Single layers that contain selenium: mean nearest-neighbour distance and work function

With r2SCAN in VASP 6.6.1, the mean nearest-neighbour distance and work function were calculated for 14 single layers that contain selenium. The table collects the results.

| crystal | mean nearest-neighbour distance (Å) | work function (eV) |
|---|---|---|
| ZrW3SeS7 | 2.43 | 5.895 |
| HfVSe2S2 | 2.48 | 5.985 |
| MoSnSe2S2 | 2.51 | 5.660 |
| VWSe4 | 2.51 | 5.588 |
| NbW3Te2Se4S2 | 2.51 | 5.362 |
| HfVTeSeS2 | 2.52 | 5.608 |
| PtMoSe4 | 2.53 | 4.886 |
| TiSnSe2S2 | 2.54 | 6.158 |
| NbWMoSe6 | 2.55 | 5.505 |
| MoSnSe4 | 2.58 | 5.609 |
| ReTeSe | 2.60 | 4.197 |
| NbSe2 | 2.61 | 5.716 |
| ZrHf2SnSe8 | 2.68 | 6.115 |
| HfSnSe4 | 2.68 | 6.171 |

Of all entries, HfSnSe4 has the largest work function (6.171 eV) and ReTeSe the smallest (4.197 eV). Between work function and mean nearest-neighbour distance there is no evident trend across the listed crystals.